Computed change in volume per atom and distance to the site's neighbours of selected point defects in crystals that contain yttrium

This table collects calculated change in volume per atom and distance to the site's neighbours for 9 point defects in crystals that contain yttrium. All values come from r2SCAN calculations carried out in the unnamed code.

\begin{tabular}{lrrrr}
\hline
crystal & crystal structure & defect & change in volume (\%) & mean distance to neighbours (Å) \\
\hline
Y4TeSe2 & R-3m & 25\% P & -0.39 & 2.7888 \\
LaY & P3m1 & 4.17\% K & 0.73 & 3.8492 \\
LaYTa2O8 & C2 & Mo-doped, cell of 48 atoms & -0.03 & 1.8698 \\
YAlAsP & Pmm2 & 25\% Si & -1.53 & 2.3747 \\
Th3Y & Cu3Au type & Sr-doped, cell of 32 atoms & 1.20 & 3.6767 \\
SrYCoO4 & I4mm & Ba-doped, cell of 35 atoms & 1.42 & 2.6888 \\
YScTa2O8 & P2 & 6.25\% F & 1.41 & 2.2044 \\
Y2Ga8Co & P4/mmm & 12.5\% In & 3.73 & 3.0402 \\
Y2CS & R-3m & Si-doped, cell of 28 atoms & 3.36 & 2.7378 \\
\hline
\end{tabular}

The values give no sign of a systematic link between the change in volume per atom and the distance to the site's neighbours. Of the crystals listed, Y2Ga8Co with 12.5% In has the largest change in volume per atom, at 3.73 %, and YAlAsP with 25% Si the smallest, at −1.53 %.